### Volume per atom and minimum optical phonon frequency for crystals of space group I-42m

I computed volume per atom and minimum optical phonon frequency for 20 crystals of space group I-42m with PBEsol, using VASP. The results are in the table.

```
crystal     volume per atom (Å³)  min. optical phonon at Γ (cm⁻¹)
YTiAl2O6                     9.5                             -240
LuYAl2O6                     9.8                             -193
LaLuAl2O6                   10.3                             -154
Li2HgSiTe4                  29.7                               30
Cu2HgSiSe4                  22.1                               34
Hf3SnO8                     11.0                               52
Al3GaSb4                    29.2                               58
Na2CdSiS4                   23.9                               59
HfZnCu2S4                   19.2                               60
MgIn2Se4                    27.7                               63
AlGa2InAs4                  24.0                               65
ZrHf3O8                     10.9                               70
Cu2ZnSnS4                   19.4                               70
KMg2InS4                    24.5                               83
BeAl2SiAs4                  20.9                              101
ZnGa2S4                     20.2                              101
Al4As3N                     18.9                              109
Al2GaInN4                   11.8                              173
ZnBe3O4                      8.0                              244
GaAl3N4                     10.7                              256
```

Li2HgSiTe4 has the largest volume per atom in the table, 29.7 Å³. ZnBe3O4 has the smallest, 8.0 Å³. There is no obvious link between the minimum optical phonon frequency and the volume per atom in these data. 6 crystals contain oxygen. Their volume per atom averages 9.9 Å³, against 21.6 Å³ for the remaining ones. In this table I list a negative frequency where the mode is imaginary. An imaginary mode means the structure is not stable in this form.